Table of mean nearest-neighbour distance and density of states near the Fermi level for crystals that contain copper

In this experiment 13 crystals that contain copper were calculated with TM in VASP, and their mean nearest-neighbour distance and density of states near the Fermi level are set out below.

| crystal | mean nearest-neighbour distance (Å) | DOS within 0.2 eV of the Fermi level (states/eV per atom) |
|---|---|---|
| MnAlCu2 (Heusler) | 2.53 | 0.324 |
| MgCuSb (half-Heusler) | 2.66 | 0.139 |
| CuRh2 (I4/mmm) | 2.62 | 1.423 |
| AlCu3 (P4/mmm) | 2.54 | 0.304 |
| In3NiCu (P3m1) | 2.62 | 0.207 |
| NiCuAg2Sn2 (Immm) | 2.65 | 0.444 |
| Cu3AsSe4 (P-43m) | 2.38 | 0.366 |
| Cu3Ag (Cmmm) | 2.62 | 0.299 |
| CoCu (CsCl type) | 2.42 | 0.870 |
| AlCuPd2 (P4/mmm) | 2.62 | 0.190 |
| NiCuAu2Sn2 (Immm) | 2.66 | 0.418 |
| LaCuO3 (cubic perovskite) | 2.08 | 0.227 |
| HfCu2P2 (P-3m1) | 2.35 | 0.123 |

Ordering the crystals by mean nearest-neighbour distance does not bring the density of states near the Fermi level into any recognisable order. The highest density of states near the Fermi level belongs to CuRh2 (1.423 states/eV per atom) and the lowest to HfCu2P2 (0.123 states/eV per atom).